Computed values for point defects in crystals that contain copper: defect formation energy and maximum shift of a host atom

The table lists the defect formation energy and maximum shift of a host atom of 13 point defects in crystals that contain copper. All values were calculated with LDA in CP2K 2026.2.

| crystal | crystal structure | defect | defect formation energy (eV) | max. shift of a host atom (Å) |
|---|---|---|---|---|
| Mg3CuO4 | Pm-3m | O vacancy (next to 6 Mg), cell of 31 atoms | 7.11 | 0.048 |
| CaCuP | P6_3/mmc | Ca vacancy, cell of 23 atoms | 3.77 | 0.070 |
| Al2Cu | antifluorite | C interstitial, cell of 25 atoms | 3.06 | 0.433 |
| CuP2 | P2_1/c | P interstitial, cell of 25 atoms | 3.00 | 1.290 |
| CuAsS | Pnma | As interstitial, cell of 25 atoms | 2.33 | 1.619 |
| CuBiSCl2 | Cmcm | Bi-on-S antisite, cell of 30 atoms | 2.13 | 0.795 |
| CuI | zinc blende | I interstitial, cell of 33 atoms | 2.10 | 0.780 |
| CuAgHgSnTe4 | I-4 | Sn vacancy, cell of 31 atoms | 2.07 | 0.370 |
| Cu2ZnSnS4 | I-42m | Cu vacancy, cell of 31 atoms | 0.86 | 0.086 |
| In2Cu2SeS3 | C2 | Se-on-S antisite (site 2 of 2), cell of 32 atoms | 0.45 | 0.157 |
| Cu3Sn | P6_3/mmc | Cu vacancy, cell of 23 atoms | 0.44 | 0.107 |
| TiAl4Cu | I-4m2 | N interstitial, cell of 25 atoms | -0.90 | 0.233 |
| AlInCu2O4 | P-3m1 | Al-on-In antisite, cell of 32 atoms | -4.57 | 0.202 |

The maximum shift of a host atom and the defect formation energy are not related in any clear way here. Of all entries, the defect formation energy of the O vacancy in Mg3CuO4 is highest (7.11 eV). That of the Al-on-In antisite in AlInCu2O4 is lowest (-4.57 eV).

The defects are neutral. Their energies are given for atoms exchanged with the pure elements.